### Calculated transverse speed of sound, estimated Vickers hardness and longitudinal speed of sound for crystals of two elements

Using SevenNet with SevenNet-l3i5, transverse speed of sound, estimated Vickers hardness and longitudinal speed of sound were calculated for 9 crystals of two elements. The table gives the results.

| crystal | structure | transverse speed of sound (km/s) | estimated Vickers hardness (GPa) | longitudinal speed of sound (km/s) |
|---|---|---|---|---|
| SiSn | Pmma | 2.3 | 3.6 | 4.53 |
| Sn3N4 | I-43d | 2.7 | 6.8 | 4.94 |
| Si3Ge7 | R3m | 2.8 | 5.1 | 5.18 |
| SiGe | Pmm2 | 3.2 | 5.9 | 5.86 |
| Si7Ge5 | P3m1 | 3.4 | 6.2 | 6.19 |
| BAs | zinc blende | 3.4 | 8.8 | 6.32 |
| GaN | wurtzite | 4.0 | 14.3 | 7.13 |
| Si7Ge | Pmm2 | 4.1 | 7.0 | 7.48 |
| SiC | R3m | 6.3 | 18.9 | 10.82 |

A higher estimated Vickers hardness tends to come with a higher longitudinal speed of sound in this set. Not every pair fits. Sn3N4 has 6.8 GPa for the estimated Vickers hardness and SiGe has 5.9 GPa, but the longitudinal speed of sound of Sn3N4 (4.94 km/s) is lower than that of SiGe (5.86 km/s).

Of all entries, SiC has the highest estimated Vickers hardness (18.9 GPa) and SiSn the lowest (3.6 GPa). Splitting the table, the 4 crystals that contain germanium give a mean estimated Vickers hardness of 6.0 GPa, and the remaining ones 10.5 GPa.